Data set on crystals that contain oxygen, with band gaps

For 13 crystals that contain oxygen, band gaps were calculated with PBE in CP2K and are given in the table. Relaxation of the structures had been done with PBEsol, ahead of the calculations listed here. Unlike the other columns, the mean atomic mass followed directly from the formula.

| crystal | band gap (eV) | mean atomic mass (u) |
|---|---|---|
| Sr2RuO4 (I4/mmm) | 0.00 | 48.62 |
| ScTaCO (P-6m2) | 0.00 | 63.48 |
| KV2O5 (Pmmn) | 0.45 | 27.62 |
| Sr2HfTaO6 (I4/m) | 0.00 | 63.07 |
| Pb2BiAsO6 (P4/mmm) | 0.00 | 79.43 |
| WMoO5 (Amm2) | 0.00 | 51.40 |
| Sr2ScNbO6 (P4/mmm) | 0.86 | 40.91 |
| ZrSi2O6 (C2) | 5.34 | 27.04 |
| ScHO2 (Pa-3) | 4.10 | 19.49 |
| K3AuH4O4 (Imm2) | 0.24 | 31.86 |
| LiNbO3 (C2/m) | 3.64 | 29.57 |
| Li3AuH4O4 (Cm) | 2.03 | 23.82 |
| Zr2TiGeO8 (C222) | 2.82 | 35.91 |

A tendency showed between mean atomic mass and band gap: as one rose, the other mostly fell. Zr2TiGeO8 and KV2O5 did not fit the tendency. Zr2TiGeO8 had the higher mean atomic mass, 35.91 u against 27.62 u, and still the larger band gap, 2.82 eV against 0.45 eV.